## Work function and density of states near the Fermi level of films that contain lithium

We calculate the work function and density of states near the Fermi level of 9 films that contain lithium with AM05, running SIESTA, and collect the results in this table.

| crystal | crystal structure | film | work function (eV) | DOS within 0.2 eV of the Fermi level (states/eV per atom) |
|---|---|---|---|---|
| Li3In2(10-11) | R-3m | 3.9 Å | 2.320 | 0.6 |
| Li2Mn(0001) | – | 15 Å, Mn at the surface | 3.419 | 0.7 |
| Li2Mg(0001) | – | 15 Å, Mg at the surface | 3.349 | 0.5 |
| LiVO2(11-20) | R-3m | 6.9 Å | 3.027 | 0.5 |
| Li2Ag(0001) | – | 15 Å, Ag at the surface | 3.821 | 0.4 |
| RbLi4La(11-20) | P6/mmm | 7.8 Å | 1.900 | 0.7 |
| LiSc(110) | P4/mmm | 12.5 Å | 2.404 | 1.4 |
| LiBi(110) | P4/mmm | 14.1 Å | 3.639 | 0.5 |
| LiAu2Hg(0001) | – | 7 Å, Au at the surface | 4.172 | 0.3 |

Crystals with a higher density of states near the Fermi level mostly have a smaller work function. Li2Mn(0001) breaks the pattern relative to LiVO2(11-20). Its density of states near the Fermi level is higher (0.7 states/eV per atom against 0.5 states/eV per atom), while its work function is larger (3.419 eV against 3.027 eV).